# Summary of mean nearest-neighbour distance, density of states near the Fermi level and density for crystals that contain lithium

Listed below are 7 crystals that contain lithium together with their mean nearest-neighbour distance, density of states near the Fermi level and density. These values were obtained from PBE+D3(BJ) calculations in Quantum ESPRESSO.

| crystal | structure | mean nearest-neighbour distance (Å) | DOS within 0.2 eV of the Fermi level (states/eV per atom) | density (g/cm³) |
|---|---|---|---|---|
| Li2N3 | C2/m | 1.6051 | 0.092 | 2.117 |
| LiO8 | C2/m | 1.3379 | 0.357 | 2.383 |
| Ca2LiIn | Heusler | 3.2892 | 0.556 | 3.060 |
| LiGaSeS | P-6m2 | 2.3718 | 0.396 | 3.529 |
| Ca2LiTl | Heusler | 3.2849 | 0.513 | 4.435 |
| LiIn | CsCl type | 2.8749 | 0.285 | 5.527 |
| Li2Ag4O3 | P-3m1 | 2.1705 | 0.476 | 7.298 |

Of the crystals in the table, Ca2LiIn has the highest density of states near the Fermi level, at 0.556 states/eV per atom, and Li2N3 has the lowest, at 0.092 states/eV per atom. A tendency is apparent: where the mean nearest-neighbour distance is larger, the density of states near the Fermi level is usually higher as well. This does not hold for LiIn and Li2Ag4O3. The mean nearest-neighbour distance is 2.8749 Å for LiIn and 2.1705 Å for Li2Ag4O3, whereas the density of states near the Fermi level is 0.285 states/eV per atom for LiIn and 0.476 states/eV per atom for Li2Ag4O3, so that the density of states near the Fermi level of LiIn is lower.